## A table of band gap and effective electron mass for crystals that contain indium

We calculated the band gap and effective electron mass of 11 crystals that contain indium using r2SCAN+rVV10 as implemented in VASP 6.6.1. The table below collects the values. The atomic positions and cells came from an earlier relaxation with r2SCAN. The mean atomic mass in the table was not a result of the calculations. It followed directly from the chemical formula.

| crystal | structure | band gap (eV) | mean atomic mass (u) | electron mass (mₑ) |
|---|---|---|---|---|
| TaNbIn2O8 | P2 | 3.87 | 53 | 1.25 |
| CaInBr3 | Pnma | 2.79 | 79 | 0.64 |
| MgInBr3 | Pnma | 2.23 | 76 | 0.54 |
| InPO4 | P3_121 | 3.77 | 35 | 0.48 |
| AlInO3 | R3c | 3.07 | 38 | 0.31 |
| AlIn3O6 | R3 | 2.37 | 47 | 0.23 |
| Al2In2BN5 | I-4m2 | 1.39 | 36 | 0.21 |
| ScAlIn2N4 | I-4m2 | 1.30 | 45 | 0.18 |
| YSc2In2N5 | Cmmm | 1.05 | 48 | 0.17 |
| NaSrIn3P4 | P-43m | 0.61 | 64 | 0.08 |
| In3As2P | C222 | 0.35 | 88 | 0.03 |

Among these crystals, TaNbIn2O8 had the largest effective electron mass, at 1.25 mₑ, and In3As2P the smallest, at 0.03 mₑ. Where the effective electron mass was larger, the band gap was usually larger too. A counterexample came from CaInBr3 and InPO4: with 0.64 mₑ the effective electron mass of CaInBr3 was larger than the 0.48 mₑ of InPO4, but its band gap of 2.79 eV was smaller than 3.77 eV. For the 4 crystals that contain oxygen, the average effective electron mass was 0.57 mₑ. The remaining crystals averaged 0.26 mₑ.